## Computed energy above the bulk and layer spacing for sheets that contain molybdenum

For 8 sheets that contain molybdenum, the energy above the bulk and layer spacing have been calculated with rev-vdW-DF2, using CP2K. The results are collected in the table below.

| crystal | form | energy above the bulk (J/m²) | layer spacing (Å) |
|---|---|---|---|
| ReW2MoS8 | 2 layers | 0.522 | 6.119 |
| WMoS4 | 2 layers | 0.491 | 6.164 |
| WMoSe2S2 | 2 layers | 0.407 | 6.346 |
| ReMoSe2S2 | 2 layers | 0.469 | 6.366 |
| W2MoSe3S3 | 2 layers | 0.382 | 6.458 |
| WMoTe3S | 2 layers | 0.362 | 7.115 |
| MoTe2 | 3 layers | 0.383 | 7.133 |
| MoO3 | 2 layers | 0.331 | 7.144 |

- The highest energy above the bulk in the table belongs to ReW2MoS8 (0.522 J/m²), the lowest to MoO3 (0.331 J/m²).
- In general, the higher the energy above the bulk, the smaller the layer spacing, with some exceptions.
- ReMoSe2S2 and WMoSe2S2 form an exception: the higher energy above the bulk belongs to ReMoSe2S2 (0.469 J/m², compared with 0.407 J/m²), whereas its layer spacing (6.366 Å) is larger than that of WMoSe2S2 (6.346 Å).